### Calculated minimum direct gaps of crystals of space group P2_1/c

Calculations with HSEsol in VASP 6.6.1 provided the minimum direct gaps of the 14 crystals of space group P2_1/c in the table. All crystal structures were relaxed beforehand with r2SCAN. Mean atomic masses were computed from the formula of each crystal and are not results of the calculations.

\begin{tabular}{lrr}
\hline
crystal & minimum direct gap (eV) & mean atomic mass (u) \\
\hline
SiGeO4 & 5.112 & 27.45 \\
TiGeO4 & 3.078 & 30.75 \\
K2TiCl6 & 3.500 & 37.64 \\
ZrGeO4 & 4.217 & 37.98 \\
GeSnO4 & 2.869 & 42.56 \\
K2SnCl6 & 4.193 & 45.51 \\
K2TeCl6 & 3.761 & 46.50 \\
HfGeO4 & 4.350 & 52.52 \\
CoAs2 & 0.382 & 69.59 \\
TaNO & 3.261 & 70.32 \\
NaSb & 1.091 & 72.38 \\
RhAs2 & 0.767 & 84.25 \\
LaCuTeS & 1.026 & 90.53 \\
IrAs2 & 1.536 & 114.02 \\
\hline
\end{tabular}

The largest minimum direct gap in the table is found for SiGeO4, with 5.112 eV. The smallest minimum direct gap is that of CoAs2, with 0.382 eV. The minimum direct gap tends to decrease as the mean atomic mass increases: crystals whose mean atomic mass is higher mostly have a smaller minimum direct gap. An exception is HfGeO4: its mean atomic mass is higher than that of TiGeO4 (52.52 u against 30.75 u), yet its minimum direct gap is larger (4.350 eV against 3.078 eV). The mean atomic mass is almost equal for CoAs2 and TaNO, at 69.59 u and 70.32 u. The minimum direct gap, in contrast, is 0.382 eV for CoAs2 and 3.261 eV for TaNO. In the series CoAs2 0.382 eV, RhAs2 0.767 eV, IrAs2 1.536 eV, one element is replaced by the next member down its group, and the minimum direct gap increases at each step. The 3 crystals that contain arsenic have a mean minimum direct gap of 0.895 eV, compared with 3.314 eV for the others.